Computed effective hole mass and band gap for crystals of three elements

Listed below are 9 crystals of three elements with their effective hole mass and band gap, all calculated with mBJ using VASP 6.6.1. Before these calculations, the structures were relaxed with r2SCAN.

```json
[
  {"crystal": "Hg3SeS2", "structure": "R3", "hole mass (mₑ)": 0.177, "band gap (eV)": 0.4},
  {"crystal": "Y2Mg3Bi4", "structure": "P-43m", "hole mass (mₑ)": 0.395, "band gap (eV)": 1.3},
  {"crystal": "Th2TeN2", "structure": "I4/mmm", "hole mass (mₑ)": 0.430, "band gap (eV)": 2.3},
  {"crystal": "Zn4CdS5", "structure": "P3m1", "hole mass (mₑ)": 0.884, "band gap (eV)": 2.8},
  {"crystal": "Mg4Cd3O7", "structure": "Imm2", "hole mass (mₑ)": 1.806, "band gap (eV)": 3.0},
  {"crystal": "GeNi2O4", "structure": "spinel", "hole mass (mₑ)": 1.880, "band gap (eV)": 3.4},
  {"crystal": "SiGeO4", "structure": "P2_1/c", "hole mass (mₑ)": 1.528, "band gap (eV)": 4.9},
  {"crystal": "ZrHfO4", "structure": "Pc", "hole mass (mₑ)": 2.078, "band gap (eV)": 5.0},
  {"crystal": "ScAlO3", "structure": "R3c", "hole mass (mₑ)": 1.364, "band gap (eV)": 5.9}
]
```

Most crystals with a larger band gap also show a larger effective hole mass. ScAlO3 has a larger band gap than GeNi2O4, 5.9 eV against 3.4 eV. Its effective hole mass is nevertheless smaller, 1.364 mₑ against 1.880 mₑ.

Averaged over the 5 crystals that contain oxygen, the band gap is 4.4 eV. The remaining crystals average 1.7 eV. Among these crystals, the band gap is largest for ScAlO3 (5.9 eV) and smallest for Hg3SeS2 (0.4 eV).